Table of volume per atom, longitudinal speed of sound and minimum optical phonon frequency for crystals that contain indium

Below are calculated volume per atom, longitudinal speed of sound and minimum optical phonon frequency for 16 crystals that contain indium. Method: PET-OMAD-S, program: UPET 0.3.1.

| crystal | structure | volume per atom (Å³) | longitudinal speed of sound (km/s) | min. optical phonon at Γ (cm⁻¹) |
|---|---|---|---|---|
| YGaIn2N4 | I4/mmm | 12.38 | 6.474 | -222.1 |
| In4BSb4As | R3m | 29.81 | 3.649 | 25.0 |
| In3Au2Sn | R3m | 23.63 | 2.890 | 27.1 |
| AlIn4BP6 | P3m1 | 22.23 | 5.106 | 35.7 |
| In5Sb3As2 | I-4m2 | 31.99 | 3.635 | 35.8 |
| In3CuSb2Te2 | P-4m2 | 32.13 | 3.474 | 37.8 |
| GaIn4As5 | I-4m2 | 27.13 | 3.981 | 42.1 |
| AlIn4As4P | Cm | 26.43 | 4.284 | 46.1 |
| GaInS2 | Pmn2_1 | 21.35 | 3.586 | 47.3 |
| Al2GaInP4 | P-42m | 21.51 | 6.045 | 67.9 |
| La2InSi | Amm2 | 28.22 | 3.820 | 74.2 |
| In2B2SbAs2P | C2 | 20.06 | 5.051 | 74.9 |
| Ca2GaIn | Amm2 | 27.11 | 3.985 | 84.4 |
| Sc3InB | Pm-3m | 19.92 | 5.636 | 108.3 |
| YSc6InN8 | C2/m | 11.74 | 8.518 | 126.8 |
| TiIn | P4/mmm | 18.45 | 4.790 | 168.4 |

YSc6InN8 has the highest longitudinal speed of sound in the table at 8.518 km/s, and In3Au2Sn the lowest at 2.890 km/s. Longitudinal speed of sound and volume per atom tend to move in opposite directions here. The crystals with a higher longitudinal speed of sound mostly show a smaller volume per atom. This does not hold for Ca2GaIn and GaInS2, though: the longitudinal speed of sound of Ca2GaIn is higher (3.985 km/s compared with 3.586 km/s), yet its volume per atom is larger than that of GaInS2 (27.11 Å³ compared with 21.35 Å³).

A negative number in the phonon table marks an imaginary frequency. That means the structure is not stable in this form.